Calculations with PBEsol+D3(BJ)+ATM in GPAW supply the density and volume per atom of 7 crystals of three elements, and these values make up the table below. The mean atomic mass in the table is not a result of the calculations. It follows directly from the chemical formula.

```
crystal	structure	density (g/cm³)	mean atomic mass (u)	volume per atom (Å³)
PtTeSe	P3m1	10.64	133.88	20.9
TiTeSe	P3m1	6.57	84.81	21.4
Ta2CN	P4/mmm	15.28	96.98	10.5
Zr2AlSi	Amm2	5.54	59.38	17.8
BiTeBr	P3m1	7.23	138.83	31.9
ZrTiN2	P4/mmm	6.64	41.78	10.4
Zn2SeS	P-4m2	4.96	60.45	20.2
```

A general tendency may be observed here: the larger the volume per atom, the higher, as a rule, the mean atomic mass. One exception is Zn2SeS. Its volume per atom of 20.2 Å³ exceeds the 10.5 Å³ of Ta2CN, while its mean atomic mass, at 60.45 u, is lower than that of Ta2CN, at 96.98 u. The largest volume per atom in the table belongs to BiTeBr (31.9 Å³), the smallest to ZrTiN2 (10.4 Å³). A comparison of Ta2CN and ZrTiN2 is instructive. Their volumes per atom nearly coincide, at 10.5 Å³ and 10.4 Å³, while their mean atomic masses are 96.98 u and 41.78 u. The mean volume per atom is 24.7 Å³ among the 3 crystals that contain tellurium and 14.7 Å³ among the rest.